This entry collects volume per atom and density of 10 crystals that contain platinum. We calculated everything with PET-OMat-S, using UPET 0.3.1. For the mean atomic mass, the formula is all we need, so it isn't a result of the calculations.

| crystal | volume per atom (Å³) | mean atomic mass (u) | density (g/cm³) |
|---|---|---|---|
| ZrHfPt4 (F-43m) | 17.6 | 175 | 16.5 |
| GaPt12GeSn2 (I4/mmm) | 16.1 | 170 | 17.6 |
| Ag2AuPt3 (P4/mmm) | 16.6 | 166 | 16.7 |
| LiCdPt6 (P4/mmm) | 15.5 | 161 | 17.2 |
| Pt4Si3Ge (P2_1) | 15.7 | 117 | 12.4 |
| PtRu5 (Pmmm) | 14.1 | 117 | 13.8 |
| Co4PdPt3 (Pmmm) | 13.4 | 116 | 14.4 |
| PdPt3Se8 (R-3) | 20.4 | 110 | 9.0 |
| Zn4Ni3Pt (R3) | 13.2 | 79 | 10.0 |
| MnCo6Pt (P4/mmm) | 11.8 | 75 | 10.7 |

Of all crystals in the table, GaPt12GeSn2 has the highest density (17.6 g/cm³) and PdPt3Se8 the lowest density (9.0 g/cm³). There is a general tendency for a higher mean atomic mass to come with a higher density. ZrHfPt4 and LiCdPt6 don't fit this. The mean atomic mass of ZrHfPt4 is higher (175 u vs. 161 u), but its density of 16.5 g/cm³ is lower than the 17.2 g/cm³ of LiCdPt6. Why is ZrHfPt4 less dense than LiCdPt6 when its atoms are heavier? They take up more space, 17.6 Å³ per atom against 15.5 Å³, and density is simply mean atomic mass divided by volume per atom.